Below are the mean nearest-neighbour distance and maximum zone-centre phonon frequency without LO shift of 8 crystals with the rock-salt structure. They were calculated with WC. The program was SIESTA.

```
crystal  mean nearest-neighbour distance (Å)  max. phonon at Γ, no LO shift (cm⁻¹)
SnTe                                  3.1669                                 36.48
TlCl                                  3.1492                                 92.36
KCl                                   3.1189                                145.27
LuBi                                  3.0700                                121.44
TaSi                                  2.5560                                368.25
ZrN                                   2.2850                                492.86
TaB                                   2.2843                                601.64
TaC                                   2.2270                                558.32
```

Where the maximum zone-centre phonon frequency without LO shift is higher, the mean nearest-neighbour distance is usually smaller. KCl and LuBi form an exception. KCl has the higher maximum zone-centre phonon frequency without LO shift of the two, with 145.27 cm⁻¹ against 121.44 cm⁻¹. Its mean nearest-neighbour distance, however, is larger, with 3.1189 Å against 3.0700 Å. The largest mean nearest-neighbour distance belongs to SnTe. The smallest mean nearest-neighbour distance belongs to TaC.